For 8 crystals that contain aluminium the calculated minimum direct gap and effective electron mass are given below. The calculations used PW91 and were run in FLEUR. Before these calculations, all structures were relaxed with PBEsol. The mean atomic mass is fixed by the formula and is not an output of the calculations.

| crystal | structure | minimum direct gap (eV) | electron mass (mₑ) | mean atomic mass (u) |
|---|---|---|---|---|
| Al2O3 | C2/m | 5.0 | 0.38 | 20.39 |
| YAlO3 | Imma | 4.4 | 0.80 | 32.78 |
| YAlO3 | I4/mcm | 3.7 | 0.64 | 32.78 |
| MgAl2C2 | P-3m1 | 3.0 | 0.36 | 20.46 |
| LuAl2BiO6 | Fm-3m | 2.6 | 0.25 | 53.39 |
| LuScAl2O6 | Fm-3m | 1.8 | 0.66 | 36.99 |
| Sc2Al2InN5 | Immm | 1.6 | 0.64 | 32.87 |
| Sc2AlInN4 | P2/m | 1.5 | 0.52 | 35.97 |

Crystals with a larger minimum direct gap tend to have a lower mean atomic mass, though not in every case. Compare LuAl2BiO6 and Sc2Al2InN5: minimum direct gap 2.6 eV and 1.6 eV, mean atomic mass 53.39 u and 32.87 u. Here the crystal with the larger minimum direct gap has the higher mean atomic mass, against the trend.

The minimum direct gap is largest for Al2O3, with 5.0 eV, and smallest for Sc2AlInN4, with 1.5 eV. The 3 crystals that contain scandium have a mean minimum direct gap of 1.6 eV, the others one of 3.7 eV. Calculations of this kind do not show whether all of these crystals can be made. Some of them exist only on paper.